The table lists change in volume per atom, distance to the site's neighbours and substitution energy for 6 aluminium-doped crystals that contain nitrogen, calculated with PBEsol in GPAW.

```
crystal   crystal structure                                                                 defect  change in volume (%)  mean distance to neighbours (Å)  substitution energy (eV)
Sc3InN4                Pmmm                                             Al-doped, cell of 32 atoms                -2.159                           2.1561                      -2.6
Ge3Sn3N8               R-3m                                             Al-doped, cell of 28 atoms                -2.549                           2.0422                      -1.9
GaN                  Cmc2_1  Al-doped, +1.2% biaxial strain in the (11-20) plane, cell of 32 atoms                -0.420                           1.8985                      -1.8
Ge3N4                 I-43d                                             Al-doped, cell of 28 atoms                 0.329                           1.8678                      -1.2
Si5GeN8                 I-4                                             Al-doped, cell of 28 atoms                 1.525                           1.8632                       1.2
Ge2SiN4                  P1                                             Al-doped, cell of 28 atoms                 0.265                           1.8553                      -0.7
```

The highest substitution energy in the table belongs to Al-doped Si5GeN8 (1.2 eV), the lowest substitution energy to Al-doped Sc3InN4 (-2.6 eV). The table shows a tendency for the distance to the site's neighbours to be smaller in crystals whose substitution energy is higher. Against the trend, Al-doped Si5GeN8, although its substitution energy (1.2 eV) is higher than that of Al-doped Ge2SiN4 (-0.7 eV), has a distance to the site's neighbours of 1.8632 Å, which is larger than the 1.8553 Å of Al-doped Ge2SiN4. Defect energies are for neutral defects, with atoms exchanged with the pure elements.